This table covers 14 crystals of four elements. Their minimum direct gaps were obtained from calculations with r2SCAN+D4 in VASP. The geometries used here come from an earlier relaxation with r2SCAN+D3(BJ). The mean atomic mass is given by the composition alone and requires no calculation of the crystal.

| crystal | structure | mean atomic mass (u) | minimum direct gap (eV) |
|---|---|---|---|
| MgCdH4O4 | C2/m | 20.5 | 3.6 |
| BaP2H4O4 | Ccce | 24.3 | 5.7 |
| Li2MgCdF6 | P4/mmm | 26.5 | 5.8 |
| Li2MgHgF6 | P4/mmm | 35.3 | 4.3 |
| Na4SrTe2F2 | P4/mmm | 52.5 | 1.1 |
| La2SeCl2F2 | R-3m | 66.5 | 3.1 |
| CuBiSeCl2 | Cmcm | 84.5 | 0.9 |
| In4TeSeS2 | Cm | 91.2 | 1.0 |
| AgBiPCl | R3m | 95.8 | 1.5 |
| Ga4Tl4Se7S | P3m1 | 105.1 | 0.4 |
| BiSb3Te5Se | Cm | 129.1 | 0.3 |
| Bi3SbTe4S2 | Cm | 132.3 | 0.6 |
| BiSbTe2Se | C2/m | 133.0 | 0.4 |
| Bi2Sb2Te5Se | Pm | 137.8 | 0.5 |

The minimum direct gap is largest for Li2MgCdF6, with 5.8 eV, and smallest for BiSb3Te5Se, with 0.3 eV. Where the mean atomic mass is higher, the minimum direct gap is usually smaller. Take Bi2Sb2Te5Se and BiSb3Te5Se. The mean atomic mass of Bi2Sb2Te5Se is higher, 137.8 u against 129.1 u, but its minimum direct gap, 0.5 eV, is larger than that of BiSb3Te5Se, 0.3 eV. Averaged over the 3 crystals that contain magnesium, the minimum direct gap is 4.6 eV, compared with 1.4 eV for the remaining entries.